Calculated values of lattice parameter c, mean nearest-neighbour distance, density and maximum atomic spin moment are given below for 19 crystals of space group R-3. All calculations used r2SCAN and were run in the unnamed code.

```
crystal      c (Å)  mean nearest-neighbour distance (Å)  density (g/cm³)  max. spin moment of an atom (μB)
La2TiInO6  13.4900                                2.117            6.740                             0.672
CrCdF6     14.0804                                1.876            4.341                             1.726
Ca2LaRuO6  13.8982                                2.081            4.926                             1.642
VNiO3      13.6922                                1.883            5.428                             1.602
CdMoF6     14.9914                                1.994            4.537                             1.282
CoPtCl6    16.1999                                2.360            4.628                             2.584
HfNiO3     13.8979                                2.032            8.432                             1.665
Ba2LaRuO6  14.6782                                2.163            6.463                             1.631
ZrNiO3     13.8998                                2.039            5.790                             1.687
MnSnO3     14.4495                                2.059            6.119                             4.353
TiFeO3     13.7586                                1.932            4.909                             3.507
CrFeO3     13.5942                                1.941            5.260                             3.767
CuGeO3     13.8087                                1.897            6.273                             0.679
Sr2LaRuO6  14.0864                                2.114            5.744                             1.645
ZrCoO3     13.9784                                2.041            5.689                             2.638
CoSnO3     14.0063                                2.039            6.605                             2.637
MgCuO3     13.5406                                1.934            4.645                             0.537
La2ScFeO6  13.6298                                2.097            6.194                             3.932
TiCoO3     13.8338                                1.905            5.045                             2.530
```

The lattice parameter c and the maximum atomic spin moment do not appear to be related in any consistent way here.